Surface energy, minimum direct gap, ionisation energy and electron affinity for a set of films with (110) faces

For this exercise I calculated the surface energy, minimum direct gap, ionisation energy and electron affinity of 11 films with (110) faces with PBE, running Quantum ESPRESSO 7.5, and collected the results in the table below.

\begin{tabular}{lrrrrrr}
\hline
crystal & crystal structure & film & surface energy (J/m²) & minimum direct gap (eV) & ionisation energy (eV) & electron affinity (eV) \\
\hline
CsRbGeF6(110) & F-43m & 9.5 Å & 0.1 & 5.8 & 8.17 & 2.329 \\
HfSiO4(110) & F-43m & 5.8 Å & 0.5 & 4.6 & 7.69 & 3.123 \\
KCl(110) & rock salt & 15.8 Å & 0.3 & 4.3 & 5.79 & 1.447 \\
Rb2BrCl(110) & P4/mmm & 14.5 Å & 0.1 & 3.9 & 5.37 & 1.502 \\
V2Cd2O7(110) & C2/m & 5.5 Å & 0.4 & 2.6 & 7.25 & 4.721 \\
LiAgF2(110) & I-42d & 5.5 Å & 0.3 & 2.4 & 6.23 & 3.875 \\
Ti2N2O(110) & Cmc2\_1 & 5.2 Å & 1.1 & 2.2 & 4.88 & 2.666 \\
GaCuSe2(110) & I-42d & 6.0 Å & 0.3 & 1.0 & 5.30 & 4.521 \\
ZnSe2(110) & Pa-3 & 9.0 Å & 0.3 & 0.9 & 5.22 & 4.353 \\
LiCdAs(110) & half-Heusler & 8.9 Å & 0.5 & 0.5 & 4.20 & 3.694 \\
PbSe(110) & rock salt & 11.0 Å & 0.4 & 0.2 & 4.47 & 4.327 \\
\hline
\end{tabular}

Of all entries, CsRbGeF6(110) has the largest minimum direct gap, at 5.8 eV, and PbSe(110) the smallest, at 0.2 eV. As a rule, where the minimum direct gap is larger, the ionisation energy is higher too. Among the exceptions I count KCl(110) and V2Cd2O7(110). Here the crystal with the larger minimum direct gap, KCl(110) (4.3 eV against 2.6 eV), has the lower ionisation energy (5.79 eV against 7.25 eV). Averaged over the 3 crystals that contain selenium, the minimum direct gap is 0.7 eV, against 3.3 eV for the rest.